Computed lattice parameter a, band gap and elastic constant C44 of crystals of space group Fm-3m that contain molybdenum

For 9 crystals of space group Fm-3m that contain molybdenum, lattice parameter a, band gap and elastic constant C44 were calculated with PBEsol in VASP 6.6.1 and are tabulated below. The mean atomic mass is not a calculated result but follows from the formula.

| crystal | a (Å) | band gap (eV) | C44 (GPa) | mean atomic mass (u) |
|---|---|---|---|---|
| Cs2MoCl6 | 10.1837 | 0.0 | 7 | 63.8 |
| Cd6Mo | 8.3685 | 0.0 | 55 | 110.1 |
| Ba2CaMoO6 | 8.3642 | 2.1 | 55 | 50.7 |
| Zn6Mo | 7.5857 | 0.0 | 73 | 69.7 |
| Sr2NiMoO6 | 7.8136 | 0.6 | 78 | 42.6 |
| Ba2ZnMoO6 | 8.0918 | 2.2 | 83 | 53.2 |
| Ba2NiMoO6 | 8.0088 | 0.7 | 87 | 52.5 |
| InMo3 | 6.4001 | 0.0 | 88 | 100.7 |
| Ba2TiMoO6 | 7.9836 | 0.0 | 105 | 51.4 |

Lattice parameter a and elastic constant C44 tend to move in opposite directions across the table. Ba2NiMoO6 and Zn6Mo run against this trend. The lattice parameter a of Ba2NiMoO6 is larger (8.0088 Å against 7.5857 Å), but its elastic constant C44 is higher (87 GPa against 73 GPa).